This table holds density, volume per atom and formation energy of 15 crystals of space group C2/m. None of it is measured. I calculated everything with LDA in Quantum ESPRESSO.

```
crystal    density (g/cm³)  volume per atom (Å³)  formation energy (eV/atom)
CoNi6Pt7            16.842                  12.5                     -0.0768
Hf4ZnPt             14.717                  18.3                     -0.4854
NbW2Mo3             13.390                  15.5                     -0.0587
Ag3Au               13.383                  16.1                     -0.0316
Zr4ZnPt              9.110                  19.0                     -0.4644
Pb2SeS               8.334                  26.2                     -0.5713
Ti4ZnPt              8.313                  15.0                     -0.4517
WMoSi4               8.286                  13.1                     -0.5130
Y2Sc2InN5            6.061                  12.4                     -1.7283
ScInBN3              5.033                  11.7                     -0.6145
K3La2YTe6            4.956                  34.9                     -1.4476
YSc5N6               4.831                  11.4                     -2.2613
V2Mn2O7              4.230                  11.6                     -2.2697
Mn2P2O7              3.904                  11.0                     -2.1863
KYAl8                2.822                  20.2                     -0.1220
```

The density is highest for CoNi6Pt7, with 16.842 g/cm³, and lowest for KYAl8, with 2.822 g/cm³. Where the formation energy is higher, the density is mostly higher as well. Compare KYAl8 and Y2Sc2InN5. The formation energy of KYAl8 is higher (-0.1220 eV/atom against -1.7283 eV/atom), but its density, 2.822 g/cm³, is lower than that of Y2Sc2InN5, 6.061 g/cm³. Averaged over the 4 crystals that contain platinum, the density is 12.245 g/cm³. For the others it is 6.839 g/cm³. The density increases steadily along Ti4ZnPt 8.313 g/cm³, Zr4ZnPt 9.110 g/cm³, Hf4ZnPt 14.717 g/cm³, where only one element changes, down its group.